# Table of density of states near the Fermi level and work function for films that contain silicon

Below are r2SCAN values of density of states near the Fermi level and work function for 20 films that contain silicon, all calculated with VASP. The geometries come from a prior relaxation with PBEsol.

| crystal | crystal structure | film | DOS within 0.2 eV of the Fermi level (states/eV per atom) | work function (eV) |
|---|---|---|---|---|
| HfSi(100) | – | 10 Å, Hf at the surface | 0.46 | 2.68 |
| ZrPtSi2(010) | Pmc2_1 | 20.8 Å | 0.55 | 3.04 |
| TiSi2(001) | Fddd | 6.4 Å | 0.80 | 3.79 |
| ZrTiSi2(010) | Pmc2_1 | 5.1 Å | 1.06 | 3.94 |
| NbSi2(0001) | P6_422 | 17.5 Å | 0.55 | 4.01 |
| Ta2NbSi6(001) | C222 | 13.1 Å | 0.61 | 4.15 |
| TaWSi2Ge2(010) | Amm2 | 9.3 Å | 0.51 | 4.25 |
| HfTiSi3Ge(100) | C2 | 4.3 Å | 0.53 | 4.25 |
| TiNiSi2(100) | Pmn2_1 | 7.6 Å | 0.42 | 4.34 |
| ZrSi2(001) | Cmcm | 7.3 Å | 0.36 | 4.34 |
| VWSi4(010) | Cmmm | 11.7 Å | 0.54 | 4.44 |
| TiPdSi2(100) | Pmn2_1 | 3.9 Å | 0.62 | 4.60 |
| Ni2SiGe(010) | P2_1/m | 3.4 Å | 0.57 | 4.69 |
| CoPdSi2(100) | P2_1 | 4.6 Å | 0.49 | 4.73 |
| TiIrSi2(010) | Pmc2_1 | 9.3 Å | 0.62 | 4.79 |
| Pd2SiGe(100) | Pmn2_1 | 3.4 Å | 0.39 | 4.81 |
| TiMoSi4(001) | P2/c | 11.8 Å | 0.43 | 4.84 |
| PdPtSi(010) | C2/m | 5.9 Å | 0.32 | 4.86 |
| CoNiSiGe(110) | Pmm2 | 4.4 Å | 0.76 | 4.88 |
| IrSi(100) | Pnma | 5.5 Å | 0.70 | 5.22 |

- The highest density of states near the Fermi level in the table belongs to ZrTiSi2(010) (1.06 states/eV per atom), the lowest density of states near the Fermi level to PdPtSi(010) (0.32 states/eV per atom).
- Knowing the density of states near the Fermi level of a crystal here says little about its work function.
- ZrPtSi2(010) and VWSi4(010) have nearly the same density of states near the Fermi level, 0.55 states/eV per atom and 0.54 states/eV per atom, but their work function differs clearly, 3.04 eV against 4.44 eV.